Calculated minimum optical phonon frequency, longitudinal speed of sound and Poisson's ratio of crystals that contain carbon

The table lists the minimum optical phonon frequency, longitudinal speed of sound and Poisson's ratio of 17 crystals that contain carbon, calculated with MACE-MPA-0 in MACE.

| crystal | structure | min. optical phonon at Γ (cm⁻¹) | longitudinal speed of sound (km/s) | Poisson's ratio |
|---|---|---|---|---|
| Ta3Nb3C2S4 | P-3m1 | 15.9 | 4.98 | 0.3873 |
| HfTaAlC | P-6m2 | 53.3 | 5.21 | 0.2496 |
| WSiC2 | R3m | 151.6 | 5.85 | 0.2870 |
| Ga4C3 | R-3m | 87.9 | 6.15 | 0.3126 |
| Ta2V2CN3 | C2/m | 99.8 | 6.19 | 0.2569 |
| Hf5NbC6 | C2/m | 117.7 | 6.89 | 0.2190 |
| Hf3TiC4 | Cmmm | 127.6 | 6.98 | 0.2038 |
| PtSi5SnC5 | P3m1 | 56.7 | 7.13 | 0.2669 |
| Hf2Ti2CN3 | Pmm2 | 116.5 | 7.15 | 0.2453 |
| TiNbAlC | P-6m2 | 78.7 | 7.24 | 0.2475 |
| NbMoC | P4/nmm | 125.9 | 7.33 | 0.2991 |
| WMo4C5 | Amm2 | 126.1 | 7.76 | 0.3105 |
| TaNb3C4 | R-3m | 93.4 | 8.01 | 0.2708 |
| NbSi3C4 | P-4m2 | 132.8 | 8.20 | 0.3225 |
| Si7GeSnC7 | P3m1 | 54.1 | 8.28 | 0.2727 |
| Ti2TaNbC4 | P4/mmm | 124.9 | 8.54 | 0.2218 |
| TaSi5C6 | P3m1 | 75.5 | 8.74 | 0.2568 |

Comparing the longitudinal speed of sound with the minimum optical phonon frequency for these crystals gives no clear relation. The highest minimum optical phonon frequency in the table is that of WSiC2, 151.6 cm⁻¹, and the lowest is that of Ta3Nb3C2S4, 15.9 cm⁻¹. Although NbSi3C4 and Si7GeSnC7 are close in longitudinal speed of sound, at 8.20 km/s and 8.28 km/s, their minimum optical phonon frequency values of 132.8 cm⁻¹ and 54.1 cm⁻¹ are clearly different.